### Maximum zone-centre phonon frequency without LO shift, mean nearest-neighbour distance, elastic constant C12 and density of crystals of two elements

The table gives calculated maximum zone-centre phonon frequency without LO shift, mean nearest-neighbour distance, elastic constant C12 and density for 9 crystals of two elements. The calculations were done in SevenNet 0.13.0 at the SevenNet-l3i5 level.

```
crystal  structure  max. phonon at Γ, no LO shift (cm⁻¹)  mean nearest-neighbour distance (Å)  C12 (GPa)  density (g/cm³)
CoCu         P-3m1                                   355                                 2.48        183            8.872
Ta8C5         R-3m                                   623                                 2.19        164           14.476
NbCu     CsCl type                                   150                                 2.71        161            8.491
MnNi2       I4/mmm                                   327                                 2.43        118            8.973
Nb2C     CdI2 type                                   615                                 2.21        116            7.652
Nb2S5       I4/mmm                                   481                                 2.34         59            2.319
Si11Sn        P3m1                                   424                                 2.39         54            2.747
Zn3Bi2       Pn-3m                                   103                                 2.86         35            7.059
MgIn3       P4/mmm                                   149                                 3.23         33            5.984
```

The highest elastic constant C12 we found belongs to CoCu, at 183 GPa. The lowest belongs to MgIn3, at 33 GPa. Crystals with a higher density mostly also have a higher elastic constant C12. Zn3Bi2 and Nb2S5 depart from this pattern. The density is higher for Zn3Bi2 (7.059 g/cm³) than for Nb2S5 (2.319 g/cm³), yet the elastic constant C12 of Zn3Bi2, at 35 GPa, is lower than the 59 GPa found for Nb2S5.